Below are the effective electron mass, band gap and effective hole mass of 7 crystals that contain antimony, as calculated using TASK in GPAW 26.7.0. The crystal structures were relaxed beforehand with PBEsol.

```
crystal	structure	electron mass (mₑ)	band gap (eV)	hole mass (mₑ)
Al2SbAs	P3m1	0.171	1.6	0.3
Li3Sb	P6_3/mmc	0.293	1.5	0.5
B3Sb2As	Imm2	0.282	1.0	0.2
ZrCoSb	half-Heusler	1.816	1.4	1.1
InAlSb2	P3m1	0.120	1.3	0.2
Ga3SbP2	I-4m2	0.214	1.3	0.2
Ca3SbN	Pm-3m	0.261	1.4	0.3
```

Al2SbAs shows the largest band gap in the table, at 1.6 eV, whilst B3Sb2As shows the smallest, at 1.0 eV. On the whole, crystals with a larger effective hole mass also have a larger band gap. This does not hold for every pair. ZrCoSb has the larger effective hole mass (1.1 mₑ against 0.3 mₑ for Al2SbAs), yet its band gap is smaller: 1.4 eV against 1.6 eV.